This data set contains 16 crystals that contain sulfur. For each, GPAW 26.7.0 with PW91 provides the calculated mean nearest-neighbour distance, band gap, formation energy and density.

| crystal | structure | mean nearest-neighbour distance (Å) | band gap (eV) | formation energy (eV/atom) | density (g/cm³) |
|---|---|---|---|---|---|
| Cr2SeS | P3m1 | 2.414 | 0.000 | −0.2848 | 4.0 |
| Lu4Se3S | Pm-3m | 2.788 | 0.000 | −1.6025 | 9.3 |
| Cd4TeSeS2 | P3m1 | 2.613 | 0.000 | −0.5786 | 5.1 |
| Ni2SeS | P3m1 | 2.212 | 0.000 | −0.2793 | 5.4 |
| Hg4TeSeS2 | P3m1 | 2.650 | 0.000 | −0.1745 | 7.4 |
| YPbPS | P4/mmm | 2.902 | 0.000 | −1.0851 | 6.1 |
| Zr4Se3S | Pm-3m | 2.710 | 0.000 | −1.1185 | 6.6 |
| Zn4TeSeS2 | P3m1 | 2.412 | 0.243 | −0.6691 | 4.8 |
| PbS | rock salt | 2.996 | 0.423 | −0.5664 | 7.4 |
| TiTl2As2S6 | P-3 | 2.473 | 0.829 | −0.5605 | 4.8 |
| ZnCdSeS | R3m | 2.434 | 1.024 | −0.7063 | 4.9 |
| MgCdSeS | R3m | 2.518 | 1.587 | −1.0013 | 3.9 |
| ZnHgSiS4 | I-4 | 2.243 | 1.692 | −0.5752 | 4.3 |
| K4SnS4 | P-43m | 2.789 | 1.806 | −0.9871 | 2.4 |
| BeCdSeS | R3m | 2.250 | 1.833 | −0.7189 | 4.5 |
| BaS | rock salt | 3.218 | 2.162 | −2.1479 | 4.2 |

The band gap and the density tend to move in opposite directions: a larger band gap usually comes with a lower density. ZnCdSeS and Cr2SeS run against this tendency: ZnCdSeS has the larger band gap (1.024 eV against 0.000 eV), yet its density is higher (4.9 g/cm³ against 4.0 g/cm³). PbS and Cd4TeSeS2 give another counterexample. Compared with Cd4TeSeS2, PbS shows a larger band gap (0.423 eV versus 0.000 eV) together with a higher density (7.4 g/cm³ versus 5.1 g/cm³). The mean band gap is 0.081 eV among the 3 crystals that contain tellurium and 0.874 eV among the others.

PW91 usually gives band gaps smaller than measured values. Calculations of this kind cannot tell whether every crystal here can be made. Some of them exist only on paper.